Listed below are outward shift of the neighbours, density of states near the Fermi level, defect formation energy and maximum shift of a host atom of 13 point defects in crystals that contain selenium. Every value was calculated with rev-vdW-DF2 using VASP.

| crystal | crystal structure | defect | mean outward shift of neighbours (Å) | DOS within 0.4 eV of the Fermi level (states/eV per atom) | defect formation energy (eV) | max. shift of a host atom (Å) |
|---|---|---|---|---|---|---|
| NbWTeSe3 | P3m1 | Te-on-Nb antisite, cell of 24 atoms | 0.180 | 0.32 | 4.243 | 0.2 |
| TiMoTe2Se2 | P3m1 | Se-on-Mo antisite, cell of 24 atoms | 0.183 | 0.62 | 3.858 | 0.2 |
| Hf4TeSe7 | P3m1 | Se vacancy (site 7 of 7), cell of 35 atoms | 0.328 | 0.33 | 3.687 | 0.3 |
| Zr2HfTaSe8 | P2/m | Se vacancy (next to 2 Hf and 1 Zr), cell of 23 atoms | 0.027 | 0.49 | 3.607 | 0.1 |
| NbW3SeS7 | P3m1 | S vacancy (site 3 of 7), cell of 35 atoms | -0.027 | 0.24 | 3.571 | 0.0 |
| NbMoSe4 | P-6m2 | Se vacancy (next to 3 Mo), cell of 23 atoms | -0.027 | 0.52 | 3.288 | 0.0 |
| PtSnSe4 | P2/m | Pt vacancy, cell of 23 atoms | 0.096 | 0.31 | 2.583 | 0.5 |
| NbWSe4 | P-6m2 | Se vacancy (next to 3 Nb), cell of 23 atoms | 0.171 | 0.27 | 2.424 | 0.3 |
| TiMoSe2S2 | P3m1 | S vacancy (next to 3 Ti), cell of 23 atoms | 0.263 | 0.28 | 2.125 | 0.6 |
| Pt2TeSeS2 | P3m1 | S-on-Pt antisite (next to 3 S and 3 Se), cell of 24 atoms | 0.131 | 0.27 | 1.774 | 0.2 |
| CdSnTeSe | R3m | Te vacancy, cell of 27 atoms | 0.691 | 0.26 | 1.314 | 0.7 |
| PtSeS | P-3m1 | Se-on-S antisite, cell of 24 atoms | 0.038 | 0.25 | 0.107 | 0.1 |
| HfTeSe | P3m1 | Se-on-Te antisite, cell of 27 atoms | -0.033 | 0.21 | -0.764 | 0.0 |

As a rule, a higher defect formation energy goes with a higher density of states near the Fermi level in this table. Against the trend, the density of states near the Fermi level of the S vacancy in NbW3SeS7 (0.24 states/eV per atom) is lower than that of the S vacancy in TiMoSe2S2 (0.28 states/eV per atom), even though the defect formation energy of the S vacancy in NbW3SeS7 is higher, 3.571 eV against 2.125 eV. Here every defect is neutral, and atoms are taken from or added to the pure elements.